The table collects the calculated defect formation energy and density of states near the Fermi level of 15 silicon vacancies, obtained with PBE as implemented in VASP.

| crystal | crystal structure | defect | defect formation energy (eV) | DOS within 0.4 eV of the Fermi level (states/eV per atom) |
|---|---|---|---|---|
| NaAlSi | Cmme | Si vacancy, −1% biaxial strain in the (110) plane, cell of 23 atoms | 1.1 | 0.20 |
| TiTaSi2 | R-3m | Si vacancy, cell of 27 atoms | 1.4 | 0.50 |
| Co4NiSi10 | C2/m | Si vacancy (site 5 of 5), cell of 29 atoms | 2.2 | 0.34 |
| Co2NiSi6 | Immm | Si vacancy (4-fold site), cell of 35 atoms | 2.1 | 0.32 |
| Si5GeC4 | Imm2 | Si vacancy (next to 3 C), cell of 29 atoms | 0.7 | 0.09 |
| Si2C | Imm2 | Si vacancy (next to 4 Si), cell of 29 atoms | 0.4 | 0.10 |
| W3MoSi8 | Pmmm | Si vacancy (next to 2 Mo, 5 Si and 3 W), cell of 23 atoms | 2.7 | 0.37 |
| CoNi3Si8 | I4/mmm | Si vacancy, cell of 23 atoms | 1.4 | 0.27 |
| Co2Ni2Si7Ge | Fmm2 | Si vacancy (site 3 of 5), cell of 23 atoms | 2.0 | 0.34 |
| Ta2W2Si7Ge | Imm2 | Si vacancy (site 4 of 7), cell of 23 atoms | 2.9 | 0.38 |
| ZrTaNb2Si8 | C222 | Si vacancy (next to 3 Nb, 9 Si and 2 Zr), cell of 35 atoms | 1.8 | 0.32 |
| SrPtSi | P2_13 | Si vacancy, cell of 23 atoms | 2.9 | 0.42 |
| Si3Ge3Sn2C2 | P1 | Si vacancy (site 3 of 3), cell of 29 atoms | -0.6 | 0.13 |
| Ni2Pd2Si3Ge | Pm | Si vacancy (site 3 of 3), cell of 31 atoms | 1.1 | 0.30 |
| Ni5Pt3Si8 | Pm | Si vacancy (site 1 of 8), cell of 31 atoms | 1.3 | 0.30 |

Crystals with a higher defect formation energy tend to have a higher density of states near the Fermi level as well. Counter to the trend, the Si vacancy in Co4NiSi10 shows a density of states near the Fermi level of 0.34 states/eV per atom, which is lower than the 0.50 states/eV per atom found for the Si vacancy in TiTaSi2, even though the Si vacancy in Co4NiSi10 has the higher defect formation energy (2.2 eV against 1.4 eV). Only neutral defects are considered, with energies referred to the pure elements as the source and sink of atoms.